# Elastic constant C12, mean nearest-neighbour distance, band gap and Young's modulus of crystals that contain cadmium

For each of 6 crystals that contain cadmium, the table shows the elastic constant C12, mean nearest-neighbour distance, band gap and Young's modulus. These are calculated values (PBEsol+D3(BJ), VASP 6.6.1).

```
crystal    structure  C12 (GPa)  mean nearest-neighbour distance (Å)  band gap (eV)  Young's modulus (GPa)
ZnCd3Te4       P-43m       42.5                                 2.67          0.878                     43
MgCdHgSe3       P3m1       46.5                                 2.58          0.264                     38
ZnCd3S4        P-43m       63.4                                 2.38          1.274                     54
ZnCd3Se4       P-43m       53.7                                 2.50          0.692                     46
MgCdHgTe3       P3m1       36.8                                 2.77          0.383                     34
CdSe        wurtzite       50.8                                 2.61          0.595                     38
```

ZnCd3S4 has the highest elastic constant C12 in the table, at 63.4 GPa. MgCdHgTe3 has the lowest elastic constant C12, at 36.8 GPa. Crystals with a higher elastic constant C12 tend to have a smaller mean nearest-neighbour distance. CdSe and MgCdHgSe3 are an exception. CdSe has a higher elastic constant C12 than MgCdHgSe3 (50.8 GPa and 46.5 GPa), but a larger mean nearest-neighbour distance (2.61 Å and 2.58 Å).